This table covers 20 crystals that contain silicon. For each crystal it gives elastic constant C11, shear modulus and Debye temperature, as calculated with PET-OMat-S in UPET.

| crystal | C11 (GPa) | shear modulus (GPa) | elastic Debye temperature (K) |
|---|---|---|---|
| Zr2TaSiC2 (P3m1) | 321 | 112.45 | 510 |
| Si2Sn (I4_1/amd) | 120 | 39.35 | 360 |
| Co3NiSi3Ge (R3) | 320 | 89.70 | 523 |
| VMoSi2C4 (P3m1) | 328 | 83.42 | 632 |
| SrSi2 (CdI2 type) | 116 | 38.44 | 387 |
| Ni7IrSi4 (P-3m1) | 339 | 64.99 | 407 |
| Co7NiSi8 (R3) | 373 | 111.20 | 613 |
| CoAg2SiTe4 (I-4) | 55 | 13.04 | 164 |
| MgSiAs2 (P3m1) | 63 | 16.25 | 251 |
| Nb3Co3Si2Ge (P-6) | 300 | 90.81 | 473 |
| Mn2MoSi (Heusler) | 414 | 104.48 | 524 |
| ZrWSi (P3m1) | 196 | 44.58 | 281 |
| CdCuAgSiSe4 (I-4) | 72 | 19.81 | 222 |
| BeAl2SiAs4 (I-42m) | 113 | 46.99 | 418 |
| Si2PbC3 (P6_3mc) | 303 | 107.89 | 576 |
| Si6SnC (R3m) | 167 | 51.22 | 491 |
| LiFe3Co3Si4 (R3m) | 310 | 82.66 | 543 |
| HfFePdSi2 (I-4m2) | 238 | 76.78 | 397 |
| HfIrSi (P-62m) | 367 | 102.76 | 359 |
| Si4GeC3 (P-4m2) | 258 | 80.88 | 671 |

A higher shear modulus mostly goes with a higher Debye temperature. This is a tendency, not a strict rule. One exception is Zr2TaSiC2. Its shear modulus of 112.45 GPa exceeds the 80.88 GPa of Si4GeC3. Its Debye temperature, 510 K, is nevertheless lower than the 671 K of Si4GeC3. HfIrSi and Si6SnC likewise run against the tendency. The shear modulus of HfIrSi, 102.76 GPa, is higher than that of Si6SnC, 51.22 GPa. The Debye temperature of HfIrSi, 359 K, is still lower than that of Si6SnC, 491 K. Of the crystals in the table, Si4GeC3 has the highest Debye temperature, at 671 K. The lowest Debye temperature belongs to CoAg2SiTe4, at 164 K.